For 7 crystals of space group Pm that contain sulfur, we calculated the mean nearest-neighbour distance, minimum direct gap and effective hole mass with r2SCAN+rVV10 in the unnamed plane-wave code, and the results are listed in the table. Do not confuse the mean atomic mass with the calculated values. It is taken from the formula.

```
crystal      mean nearest-neighbour distance (Å)  mean atomic mass (u)  minimum direct gap (eV)  hole mass (mₑ)
Ge2Sn2Se3S                                 2.581                 81.46                     1.18           0.432
Ge4TeSeS2                                  2.475                 70.15                     1.04           0.334
Sn4TeSeS2                                  2.680                 93.19                     0.95           0.379
GaIn3Se3S                                  2.522                 85.39                     0.94           0.264
CdSn5S6                                    2.618                 74.86                     0.90           0.330
Y2Bi2Te3S3                                 2.803                107.48                     0.88           0.532
Al2Bi2Te3S3                                2.622                 95.09                     0.76           0.466
```

Of all the crystals listed, Y2Bi2Te3S3 has the largest mean nearest-neighbour distance (2.803 Å) and Ge4TeSeS2 the smallest (2.475 Å). You will see that mean atomic mass and mean nearest-neighbour distance tend to rise together: where the mean atomic mass is higher, the mean nearest-neighbour distance is mostly larger as well. The tendency does not hold everywhere. Take GaIn3Se3S and CdSn5S6: GaIn3Se3S has the higher mean atomic mass, 85.39 u against 74.86 u, but its mean nearest-neighbour distance of 2.522 Å is smaller than the 2.618 Å of CdSn5S6.